### A table of transverse speed of sound, shear modulus and lattice parameter a for crystals of space group Pm-3n

We calculated the transverse speed of sound, shear modulus and lattice parameter a of 11 crystals of space group Pm-3n with SevenNet-0 in SevenNet 0.13.0 and list the results below.

```
crystal,transverse speed of sound (km/s),shear modulus (GPa),a (Å)
Zr3Tl,1.278,14.08,5.690
MgZr3,1.696,15.68,5.662
Nb3Bi,1.679,29.02,5.398
Nb3Sb,2.831,71.12,5.312
Nb3Hg,2.019,43.32,5.311
Ta3Sb,2.304,78.60,5.302
Ta3Au,1.549,40.76,5.248
Nb3Ni,2.203,40.84,5.106
Nb3Co,2.403,49.46,5.077
ReMo3,2.494,77.35,5.022
V3Ni,2.475,42.00,4.679
```

The lowest shear modulus, 14.08 GPa, belongs to Zr3Tl, and the highest, 78.60 GPa, to Ta3Sb. Crystals with a higher transverse speed of sound tend to have a higher shear modulus as well. MgZr3 is an exception: its transverse speed of sound is higher than that of Ta3Au (1.696 km/s against 1.549 km/s), yet its shear modulus is lower (15.68 GPa against 40.76 GPa). With a transverse speed of sound of 2.494 km/s, ReMo3 nearly matches V3Ni at 2.475 km/s, yet the shear modulus differs markedly, 77.35 GPa against 42.00 GPa.